Results for crystals that contain molybdenum: mean nearest-neighbour distance and formation energy

We ran r2SCAN+D3(BJ) calculations in the unnamed plane-wave code for 12 crystals that contain molybdenum, and the table shows the resulting mean nearest-neighbour distance and formation energy. Mean atomic masses are taken from the formulas and are not part of the calculated output.

| crystal | mean nearest-neighbour distance (Å) | mean atomic mass (u) | formation energy (eV/atom) |
|---|---|---|---|
| Al5Mo (R32) | 2.6984 | 38.48 | -0.2674 |
| NbMoS4 (P-6m2) | 2.4359 | 52.85 | -1.1547 |
| WMoO4 (Cm) | 2.0175 | 57.30 | -2.0522 |
| MoSn3S8 (P-6m2) | 2.5508 | 59.05 | -0.4026 |
| TaMo3S8 (P-6m2) | 2.4168 | 60.44 | -1.1072 |
| TaMo3S8 (Pmm2) | 2.4113 | 60.44 | -1.1111 |
| W2MoSi6 (C222) | 2.5461 | 70.24 | -0.3764 |
| ReW2MoS8 (P3m1) | 2.3988 | 75.53 | -0.8670 |
| VMo3Te5S3 (Pm) | 2.5355 | 89.41 | -0.5187 |
| TaMo4Se10 (P1) | 2.5279 | 90.30 | -0.7843 |
| VMo3Te8 (Pm) | 2.7104 | 113.30 | -0.3047 |
| BaMo3Te3 (P6_3/m) | 2.8546 | 115.43 | -0.7197 |

There is a general trend in the table for the formation energy to be higher where the mean nearest-neighbour distance is larger. An example that goes the other way: the mean nearest-neighbour distance of NbMoS4 (2.4359 Å) is larger than that of ReW2MoS8 (2.3988 Å), and still NbMoS4 has a lower formation energy, -1.1547 eV/atom compared with -0.8670 eV/atom. A further case is BaMo3Te3 compared with W2MoSi6. Here BaMo3Te3 has the larger mean nearest-neighbour distance, 2.8546 Å against 2.5461 Å, and still its formation energy (-0.7197 eV/atom) is lower than that of W2MoSi6 (-0.3764 eV/atom). If you sort by mean nearest-neighbour distance, BaMo3Te3 comes out on top with 2.8546 Å, while WMoO4 sits at the bottom with 2.0175 Å.